Calculated mean nearest-neighbour distance and density of crystals that contain platinum

For 7 crystals that contain platinum, the table gives the mean nearest-neighbour distance and density as calculated with PBE+D3(BJ) in VASP. The column of mean atomic mass is derived from the formula and is not a result of the calculations.

| crystal | mean nearest-neighbour distance (Å) | density (g/cm³) | mean atomic mass (u) |
|---|---|---|---|
| PtMoS4 (P-3m1) | 2.42 | 6.6 | 69.9 |
| TiPtSe4 (C2/m) | 2.54 | 7.4 | 93.1 |
| HfPtSe2S2 (C2/m) | 2.49 | 7.8 | 99.3 |
| ZrPtSe4 (C2/m) | 2.58 | 7.4 | 100.4 |
| Pt3Sn2Se10 (P-3m1) | 2.61 | 8.1 | 107.5 |
| ZrPt3Se8 (P2/m) | 2.55 | 8.5 | 109.0 |
| HfPtSe4 (C2/m) | 2.57 | 8.4 | 114.9 |

The mean atomic mass and the density tend to rise together. ZrPtSe4 and HfPtSe2S2 run against this tendency. ZrPtSe4 has the higher mean atomic mass, 100.4 u against 99.3 u, but its density, 7.4 g/cm³, is lower than the 7.8 g/cm³ of HfPtSe2S2. ZrPtSe4 has heavier atoms than HfPtSe2S2 and is nevertheless less dense. Its atoms take up more room, 22.6 Å³ per atom compared with 21.0 Å³, and since density is mean atomic mass over volume per atom, this is what makes ZrPtSe4 the less dense crystal. In the table, ZrPt3Se8 has the highest density, at 8.5 g/cm³, and PtMoS4 has the lowest density, at 6.6 g/cm³.